## Table of mean nearest-neighbour distance, maximum zone-centre phonon frequency without LO shift and minimum optical phonon frequency for crystals of three elements

We now look at 11 crystals of three elements. Their mean nearest-neighbour distance, maximum zone-centre phonon frequency without LO shift and minimum optical phonon frequency, as given below, come from PBE+D3(BJ) calculations carried out in VASP 6.6.1.

```
crystal,structure,mean nearest-neighbour distance (Å),"max. phonon at Γ, no LO shift (cm⁻¹)",min. optical phonon at Γ (cm⁻¹)
LiInSn,half-Heusler,2.898,222.9,153.52
CdHgI4,P-4m2,2.826,160.4,16.72
Mg2SbI,R3m,2.763,300.8,33.43
HfSiTe,P4/nmm,2.746,326.2,72.01
BiSCl,Pnma,2.730,293.7,27.40
CaCdCl4,C2/m,2.676,254.3,53.15
In4Se3S,Cm,2.615,269.9,39.79
SiPBr,Ima2,2.260,597.5,79.70
MgSn5O6,Cm,2.130,563.5,41.23
Zn2NCl,R3m,2.053,584.0,69.52
BaSiN2,R3m,1.935,1025.8,119.15
```

LiInSn has the largest mean nearest-neighbour distance of the table, 2.898 Å. At the other end is BaSiN2, with 1.935 Å. Crystals with a higher maximum zone-centre phonon frequency without LO shift mostly have a smaller mean nearest-neighbour distance, although this is a tendency rather than a strict rule. An exception appears with Mg2SbI and CaCdCl4. The mean nearest-neighbour distance of Mg2SbI is larger (2.763 Å, against 2.676 Å for CaCdCl4), even though Mg2SbI has the higher maximum zone-centre phonon frequency without LO shift (300.8 cm⁻¹, against 254.3 cm⁻¹).